Below are calculated formation energy, volume per atom and density for 18 crystals that contain bismuth. Method: r2SCAN, program: unnamed code.

| crystal | formation energy (eV/atom) | volume per atom (Å³) | density (g/cm³) |
|---|---|---|---|
| Lu2VBiO8 (I-4) | -2.679 | 12.1 | 8.44 |
| AlBiO3 (R3c) | -2.264 | 11.1 | 8.47 |
| ScBiSeO2 (Cmcm) | -2.069 | 17.0 | 7.15 |
| LaBiTe2F2 (P3m1) | -1.997 | 27.5 | 6.44 |
| BaAl2Pb3Bi2O12 (I4mm) | -1.752 | 13.3 | 8.91 |
| AuBiF4 (Cmmm) | -1.668 | 19.2 | 6.96 |
| Lu2BiN (P4/nmm) | -1.444 | 21.8 | 10.91 |
| La4Bi3Sb (Pm-3m) | -1.367 | 36.5 | 7.41 |
| InBiS2 (P2_1/m) | -0.561 | 26.0 | 6.20 |
| ScGeBiTe4 (Cccm) | -0.491 | 31.6 | 6.29 |
| Cu2BiSbS4 (Pmn2_1) | -0.357 | 21.4 | 5.68 |
| AlGa2Cd3Bi3Te3 (Cc) | -0.270 | 33.6 | 6.22 |
| Nb6BiSb (Pm-3) | -0.205 | 18.8 | 9.81 |
| Ga2BiSb (R3m) | -0.121 | 30.4 | 6.42 |
| K3Au3Bi2 (P-6m2) | -0.084 | 30.0 | 7.79 |
| Tl4Bi3Sb (I4/mmm) | 0.036 | 31.2 | 10.41 |
| HfZnBi (P4/mmm) | 0.054 | 22.8 | 10.98 |
| TlBi (zinc blende) | 0.164 | 41.1 | 8.35 |

The volume per atom runs from 11.1 Å³ for AlBiO3 up to 41.1 Å³ for TlBi. Volume per atom and formation energy tend to move together here. The crystals with a larger volume per atom mostly show a higher formation energy. La4Bi3Sb and HfZnBi go against this. La4Bi3Sb has the larger volume per atom of the two (36.5 Å³ against 22.8 Å³), yet its formation energy is lower: -1.367 eV/atom against 0.054 eV/atom. LaBiTe2F2 and Nb6BiSb are another exception: LaBiTe2F2 has the larger volume per atom (27.5 Å³ against 18.8 Å³), yet its formation energy is lower (-1.997 eV/atom against -0.205 eV/atom). Splitting the table: 4 crystals contain oxygen, and their mean volume per atom is 13.4 Å³, against 28.0 Å³ for the remaining ones.

One caveat: these calculations say nothing about whether every crystal here can be made, and some are known only on paper.